Included here are 9 point defects in crystals that contain phosphorus, each with its change in volume per atom and substitution energy. The calculations were carried out in the unnamed plane-wave code at the PBEsol level.

| crystal | crystal structure | defect | change in volume (%) | substitution energy (eV) |
|---|---|---|---|---|
| MoP | WC type | Bi-doped, cell of 36 atoms | 3.429 | 5.927 |
| BeSnAsP | Cc | Al-doped, cell of 32 atoms | 1.924 | 0.371 |
| GaP | zinc blende | Cl-doped, cell of 32 atoms | 1.615 | 1.933 |
| Nb4As3P | Cm | Sb-doped, cell of 48 atoms | 1.319 | 2.313 |
| SrPdP | P6_3/mmc | As-doped, cell of 24 atoms | 0.996 | 0.227 |
| Pd3P | Pnma | As-doped, cell of 32 atoms | 0.905 | 0.787 |
| BaZn2P2 | I4/mmm | As-doped, cell of 25 atoms | 0.873 | 0.114 |
| Cu2PS4 | I-42m | As-doped, cell of 56 atoms | 0.399 | 0.972 |
| Hf4BiAsP2 | P-6m2 | Ti-doped, cell of 32 atoms | -0.700 | 0.104 |

As a rule, though not without exception, a larger change in volume per atom is accompanied by a higher substitution energy in this set. The trend does not hold for As-doped SrPdP and As-doped Cu2PS4. Although As-doped SrPdP has the larger change in volume per atom of the two (0.996 % versus 0.399 %), its substitution energy of 0.227 eV is lower than that of As-doped Cu2PS4 (0.972 eV). Across the set, substitution energy ranges from 0.104 eV for Ti-doped Hf4BiAsP2 to 5.927 eV for Bi-doped MoP.

The defects are treated as neutral. Atoms added or removed are taken from or returned to the pure elements.